For this table we calculated the maximum shift of a host atom and defect formation energy of 14 cadmium interstitials, using MACE-MPA-0 as implemented in MACE.

| crystal | crystal structure | defect | max. shift of a host atom (Å) | defect formation energy (eV) |
|---|---|---|---|---|
| Cd2TeSe | P-4m2 | Cd interstitial, cell of 33 atoms | 0.22 | 1.452 |
| Cd2SnO4 | Imma | Cd interstitial, cell of 29 atoms | 2.07 | 1.722 |
| Al2CdSe4 | spinel | Cd interstitial, cell of 29 atoms | 1.86 | 1.770 |
| CdTe | wurtzite | Cd interstitial, cell of 37 atoms | 0.12 | 1.264 |
| MgZnCdO3 | Cm | Cd interstitial, cell of 37 atoms | 1.19 | 2.608 |
| Hf2CdAg | P4mm | Cd interstitial, −1.5% biaxial strain in the (001) plane, cell of 33 atoms | 1.23 | 2.894 |
| Zn4Cd3HgSe8 | R3m | Cd interstitial, cell of 33 atoms | 2.57 | 1.413 |
| Mg3CdTe4 | P-43m | Cd interstitial, cell of 33 atoms | 0.19 | 1.772 |
| Cd3SeS2 | P3m1 | Cd interstitial, cell of 25 atoms | 0.29 | 1.904 |
| Cd5Hg2Te6Se | Imm2 | Cd interstitial, cell of 29 atoms | 1.51 | 1.054 |
| ZnCd3S4 | P-43m | Cd interstitial, cell of 33 atoms | 0.15 | 2.383 |
| ZnIn4CdO8 | F-43m | Cd interstitial, cell of 29 atoms | 1.69 | 2.756 |
| ScCd3 | P6_3/mmc | Cd interstitial, cell of 25 atoms | 2.10 | 1.962 |
| CdS | wurtzite | Cd interstitial, cell of 37 atoms | 0.18 | 1.831 |

Of all entries, the Cd interstitial in Cd5Hg2Te6Se has the lowest defect formation energy and the Cd interstitial in Hf2CdAg the highest, at 1.054 eV and 2.894 eV respectively. For these crystals, defect formation energy and maximum shift of a host atom vary largely independently of each other. With a defect formation energy of 1.770 eV for the Cd interstitial in Al2CdSe4 and 1.772 eV for the Cd interstitial in Mg3CdTe4, the two are almost equal in defect formation energy. Their maximum shift of a host atom values, 1.86 Å and 0.19 Å, are not. If you split the table, the 4 crystals that contain tellurium come to a mean defect formation energy of 1.385 eV, compared with 2.124 eV for the rest.

Defect energies are given for neutral defects, with atoms exchanged with the pure elements.